# Density and volume per atom computed for crystals that contain aluminium

Calculations with SevenNet-0 in SevenNet 0.13.0 give the density and volume per atom of the 10 crystals that contain aluminium shown in the table. The mean atomic mass follows from the formula alone and is not computed.

| crystal | structure | density (g/cm³) | mean atomic mass (u) | volume per atom (Å³) |
|---|---|---|---|---|
| ScAlAg2O4 | P-3m1 | 5.70 | 44.0 | 12.8 |
| Ba3AlPO7 | P6_3mc | 4.39 | 48.5 | 18.4 |
| AlP | zinc blende | 2.31 | 29.0 | 20.8 |
| MgAl2N2F2 | F-43m | 2.97 | 20.6 | 11.5 |
| InAlSb2 | P3m1 | 4.81 | 96.3 | 33.2 |
| Al2Ga3P5 | R3m | 3.33 | 41.8 | 20.9 |
| AlPO4 | C222_1 | 2.13 | 20.3 | 15.8 |
| AlAgSeO | R3m | 4.99 | 57.5 | 19.1 |
| Al5Ni3Cu2 | C2/m | 5.48 | 43.8 | 13.3 |
| Lu2AlGaO6 | R3 | 8.20 | 54.3 | 11.0 |

As a rule, though not without exception, a crystal with a higher density also has a higher mean atomic mass. An exception: ScAlAg2O4 has a higher density than InAlSb2 (5.70 g/cm³ and 4.81 g/cm³), but the mean atomic mass of ScAlAg2O4, 44.0 u, is lower than that of InAlSb2, 96.3 u.

The heavier atoms of InAlSb2 would raise its density, but its volume per atom of 33.2 Å³, compared with 12.8 Å³ for ScAlAg2O4, lowers it by more. Hence InAlSb2 is the less dense of the two. The 4 crystals that contain phosphorus have a mean density of 3.04 g/cm³. The others have a mean of 5.36 g/cm³. The density ranges from 2.13 g/cm³ for AlPO4 to 8.20 g/cm³ for Lu2AlGaO6.